Table of distance to the site's neighbours and change in volume per atom for point defects in crystals that contain zinc

For 15 point defects in crystals that contain zinc I calculated the distance to the site's neighbours and change in volume per atom with PET-OMAD-S, running the calculations in UPET 0.3.1. The results are in the table that follows.

| crystal | crystal structure | defect | mean distance to neighbours (Å) | change in volume (%) |
|---|---|---|---|---|
| ZnS | zinc blende | 12.5% Br | 2.60 | 4.237 |
| NaZnAs | P4/nmm | 25% Te, +2.25% biaxial strain in the (001) plane | 2.82 | 4.117 |
| ZnGeAs2 | I-42d | Sn-doped, cell of 32 atoms | 2.59 | 1.419 |
| Sc4Zn2CuIr | R-3m | Ca-doped, cell of 32 atoms | 2.92 | 1.248 |
| ZnSb | Pbca | 12.5% Ga | 2.75 | 1.000 |
| Zn2TeSe | P-4m2 | Cl-doped, cell of 32 atoms | 2.66 | 0.793 |
| Lu2Zn17 | R-3m | Ga-doped, cell of 38 atoms | 2.61 | 0.422 |
| ZnAl4Pd | I222 | Ga-doped, −1.2% biaxial strain in the (100) plane, cell of 24 atoms | 2.64 | 0.404 |
| TaZnB4 | Pmmm | Ga-doped, cell of 24 atoms | 2.43 | 0.227 |
| ZnCu2SiTe4 | I-42m | Sn-doped, cell of 32 atoms | 2.58 | -0.013 |
| Cu2ZnSnS4 | I-42m | 12.5% Hf | 2.41 | -0.164 |
| Mg3ZnO4 | Pmm2 | 8.33% Li, +0.75% biaxial strain in the (010) plane | 2.11 | -0.589 |
| SrZnPdSi2 | I-4m2 | Cu-doped, cell of 25 atoms | 2.42 | -0.675 |
| ZnSnAs2 | I-42d | 25% S | 2.51 | -1.252 |
| ZnCdTe2 | P3m1 | P-doped, cell of 36 atoms | 2.43 | -1.737 |

The distance to the site's neighbours ranges from 2.11 Å for Mg3ZnO4 with 8.33% Li to 2.92 Å for Ca-doped Sc4Zn2CuIr. A larger distance to the site's neighbours usually goes with a larger change in volume per atom here. The tendency does not hold for ZnSb with 12.5% Ga and ZnS with 12.5% Br. The distance to the site's neighbours of ZnSb with 12.5% Ga is 2.75 Å and that of ZnS with 12.5% Br is 2.60 Å, but the change in volume per atom of ZnSb with 12.5% Ga, 1.000 %, is smaller than the 4.237 % of ZnS with 12.5% Br. Compare ZnS with 12.5% Br with Ga-doped Lu2Zn17. With 2.60 Å and 2.61 Å, the two are almost alike in distance to the site's neighbours, yet the change in volume per atom is 4.237 % for ZnS with 12.5% Br and 0.422 % for Ga-doped Lu2Zn17.